For this report, 8 crystals of four elements were studied. Their formation energy and mean nearest-neighbour distance, as calculated with PET-OMat-S in UPET, are shown in the table.

```
crystal      structure  formation energy (eV/atom)  mean nearest-neighbour distance (Å)
Li2PH2Cl            Pm                      -0.694                               1.9160
Al4GaInN6         P3m1                      -0.992                               1.9259
AlMo2Si2N5         R3m                      -0.492                               1.9677
Ti2AlNi2P          R3m                      -0.668                               2.3947
MnFe3Pd2Pt2       P4mm                      -0.171                               2.6896
GeBiSbTe4           P2                      -0.064                               2.8791
Y2MnFePb2        P-4m2                      -0.150                               2.9433
Y4MgScRh2         R-3m                      -0.291                               3.0779
```

Looking at the mean nearest-neighbour distance, the two ends of the range are Y4MgScRh2 with 3.0779 Å and Li2PH2Cl with 1.9160 Å. When the crystals are compared, those with a larger mean nearest-neighbour distance usually also show a higher formation energy, though there may be exceptions. Y4MgScRh2 departs from this tendency: its mean nearest-neighbour distance is larger than that of GeBiSbTe4 (3.0779 Å against 2.8791 Å), yet its formation energy is lower (-0.291 eV/atom against -0.064 eV/atom).